# Computed Debye temperature and longitudinal speed of sound in a set of crystals that contain tin

Calculations with MACE-MPA-0 in MACE gave the Debye temperature and longitudinal speed of sound of 19 crystals that contain tin, which are collected in the table.

| crystal | structure | elastic Debye temperature (K) | longitudinal speed of sound (km/s) |
|---|---|---|---|
| In2Au2Sn | P-3m1 | 96.2 | 2.3 |
| HfSn3Te8 | R-3m | 133.5 | 2.4 |
| Ge5Sn2Pb3 | I-4m2 | 153.4 | 2.8 |
| SrLaSn8 | Amm2 | 176.3 | 3.1 |
| CsKSnH6O6 | R3 | 203.4 | 3.1 |
| ZnCdSn2O4 | Pm | 209.3 | 3.5 |
| Sn6SeS5 | P-3m1 | 226.1 | 4.0 |
| HfCd2Cu4SnS8 | Amm2 | 240.2 | 4.2 |
| HfWSnC | R3m | 294.2 | 4.3 |
| Sn4S7O | R3m | 291.8 | 4.4 |
| Mg3SnSe4 | Pm-3m | 288.8 | 4.6 |
| BaCdSn2O6 | R3 | 323.0 | 4.7 |
| Si9Sn2C | P3 | 363.7 | 5.5 |
| Ba3TiSn2O9 | P4/mmm | 497.4 | 6.2 |
| SrSnO3 | cubic perovskite | 515.3 | 6.5 |
| Sr2ZrSnO6 | P4/mmm | 527.3 | 6.8 |
| SiSn3O8 | P2 | 573.0 | 7.2 |
| Si2SnN4 | P2_1/m | 538.1 | 7.6 |
| SiGe2SnO8 | Pmmn | 709.0 | 8.0 |

As a tendency, the crystals whose Debye temperature is higher also show a higher longitudinal speed of sound. Against the tendency, HfWSnC shows a higher Debye temperature than Mg3SnSe4 (294.2 K against 288.8 K) together with a lower longitudinal speed of sound (4.3 km/s against 4.6 km/s). Of the crystals listed, 4 contain silicon. Their mean longitudinal speed of sound is 7.1 km/s, while that of the others is 4.2 km/s. The longitudinal speed of sound ranges from 2.3 km/s for In2Au2Sn to 8.0 km/s for SiGe2SnO8.